### Calculated density and minimum optical phonon frequency of crystals of space group C2/m that contain nitrogen

The table below lists the density and minimum optical phonon frequency of 12 crystals of space group C2/m that contain nitrogen. I calculated all values with PBEsol in the unnamed code.

```json
[
  {"crystal": "ZrTi4N5", "density (g/cm³)": 5.96, "min. optical phonon at Γ (cm⁻¹)": 178.8},
  {"crystal": "Sc7AlN8", "density (g/cm³)": 4.35, "min. optical phonon at Γ (cm⁻¹)": 170.4},
  {"crystal": "GaAlN2", "density (g/cm³)": 5.85, "min. optical phonon at Γ (cm⁻¹)": 156.9},
  {"crystal": "Zr8C3N5", "density (g/cm³)": 7.14, "min. optical phonon at Γ (cm⁻¹)": 126.3},
  {"crystal": "ZrHf3N4", "density (g/cm³)": 12.32, "min. optical phonon at Γ (cm⁻¹)": 122.3},
  {"crystal": "Sc2GaIn2N5", "density (g/cm³)": 6.69, "min. optical phonon at Γ (cm⁻¹)": 112.4},
  {"crystal": "Sc6GaN7", "density (g/cm³)": 4.75, "min. optical phonon at Γ (cm⁻¹)": 106.0},
  {"crystal": "Y2Sc2InN5", "density (g/cm³)": 5.90, "min. optical phonon at Γ (cm⁻¹)": 95.6},
  {"crystal": "Mg2TaN3", "density (g/cm³)": 7.27, "min. optical phonon at Γ (cm⁻¹)": 51.8},
  {"crystal": "TiTa2Nb2N5", "density (g/cm³)": 10.73, "min. optical phonon at Γ (cm⁻¹)": -30.4},
  {"crystal": "Y6ScAlN8", "density (g/cm³)": 5.64, "min. optical phonon at Γ (cm⁻¹)": -38.2},
  {"crystal": "Sc6BN7", "density (g/cm³)": 4.28, "min. optical phonon at Γ (cm⁻¹)": -606.7}
]
```

Of all entries, ZrHf3N4 has the highest density, at 12.32 g/cm³, and Sc6BN7 the lowest, at 4.28 g/cm³. Density does not follow minimum optical phonon frequency here in any way I can make out. The 6 crystals that contain scandium have a mean density of 5.27 g/cm³. For the others the mean is 8.21 g/cm³. Imaginary phonon frequencies appear in the table as negative values. Whenever one turns up, we can conclude that the structure is not stable in this form.